**Crystals of space group P312 that contain oxygen: calculated shear modulus, elastic constant C11 and lattice parameter a**

The shear modulus, elastic constant C11 and lattice parameter a of 9 crystals of space group P312 that contain oxygen are tabulated below. I obtained them from calculations with MACE-MPA-0, carried out in MACE.

| crystal | shear modulus (GPa) | C11 (GPa) | a (Å) |
|---|---|---|---|
| PbBiSbO6 | 37 | 183.7 | 5.518 |
| ScTiSO6 | 89 | 308.6 | 4.790 |
| LaTiSO6 | 57 | 230.3 | 4.966 |
| CaZrMoO6 | 39 | 205.2 | 5.380 |
| BaBiAsO6 | 33 | 177.6 | 5.329 |
| NbPbAsO6 | 38 | 200.2 | 5.229 |
| YTiSO6 | 65 | 257.0 | 4.888 |
| Hf6CO | 62 | 225.3 | 5.605 |
| InAg5SbO6 | 28 | 151.3 | 5.780 |

In general, a larger lattice parameter a goes with a lower elastic constant C11 in this set, with some exceptions. An example against the trend: Hf6CO has a larger lattice parameter a than BaBiAsO6, 5.605 Å compared with 5.329 Å, and still a higher elastic constant C11, 225.3 GPa compared with 177.6 GPa.

I see a steady increase of the lattice parameter a in ScTiSO6 4.790 Å, YTiSO6 4.888 Å, LaTiSO6 4.966 Å, where one element moves down its group from one crystal to the next. No crystal in the table exceeds InAg5SbO6 in lattice parameter a (5.780 Å), and none falls below ScTiSO6 (4.790 Å). The 3 crystals that contain sulfur have a mean lattice parameter a of 4.881 Å. For the others the mean is 5.473 Å.